Calculated bulk modulus and density for crystals that contain rhodium

This table gives the bulk modulus and density of 9 crystals that contain rhodium. The values are results of calculations with CHGNet 0.3.0 in the chgnet package.

| crystal | structure | bulk modulus (GPa) | density (g/cm³) |
|---|---|---|---|
| NdRh3B | Pm-3m | 151.8 | 9.9 |
| CoCuRh4O8 | F-43m | 120.3 | 6.9 |
| MgRh2O4 | spinel | 136.3 | 6.0 |
| HfRh3B | Pm-3m | 222.4 | 11.8 |
| NbRh3 | Cu3Au type | 237.2 | 11.2 |
| AlRh | CsCl type | 146.9 | 7.9 |
| LaRh3B | Pm-3m | 153.6 | 9.6 |
| K2NaRhF6 | Fm-3m | 41.8 | 3.4 |
| CeRh3B | Pm-3m | 205.1 | 10.0 |

At the top of the range lies NbRh3, with a bulk modulus of 237.2 GPa. At the bottom lies K2NaRhF6, with 41.8 GPa. Crystals with a higher density tend to have a higher bulk modulus as well. The rule is not strict. NdRh3B is an exception. Its density is higher than that of LaRh3B (9.9 g/cm³ against 9.6 g/cm³). Yet its bulk modulus, 151.8 GPa, is lower than that of LaRh3B, 153.6 GPa.